# Crystals that contain mercury, calculated volume per atom, formation energy and density

The table below lists the volume per atom, formation energy and density of 9 crystals that contain mercury, calculated with PBE in Quantum ESPRESSO. The mean atomic mass column was taken from the formula, not from the calculations.

```
crystal      structure  mean atomic mass (u)  volume per atom (Å³)  formation energy (eV/atom)  density (g/cm³)
CuHg2Ir         P4/mmm                   164                  17.0                      0.4001             16.1
CdHg4Se5         I-4m2                   131                  30.6                     -0.2798              7.1
MnHg         CsCl type                   128                  18.0                      0.2637             11.8
Zn2BeHg2Te5        R3m                   118                  31.0                     -0.2562              6.3
KCuHgI4           P222                   116                  47.4                     -0.6821              4.1
CdHg5S6             Pm                   109                  26.8                     -0.2153              6.7
HgGeAsN           P3m1                    91                  20.7                      0.4245              7.3
Mg5HgTe4Se2       P3m1                    83                  32.2                     -0.8539              4.3
Al5Hg             P2/m                    56                  18.0                      0.0993              5.2
```

The largest volume per atom in the table belonged to KCuHgI4, at 47.4 Å³, and the smallest to CuHg2Ir, at 17.0 Å³. Crystals with a higher formation energy generally had a smaller volume per atom. Against the tendency, HgGeAsN shows a higher formation energy than MnHg (0.4245 eV/atom vs. 0.2637 eV/atom), while its volume per atom is larger (20.7 Å³ vs. 18.0 Å³). It was taken into account that PBE usually overestimates volumes slightly, which makes densities slightly too low.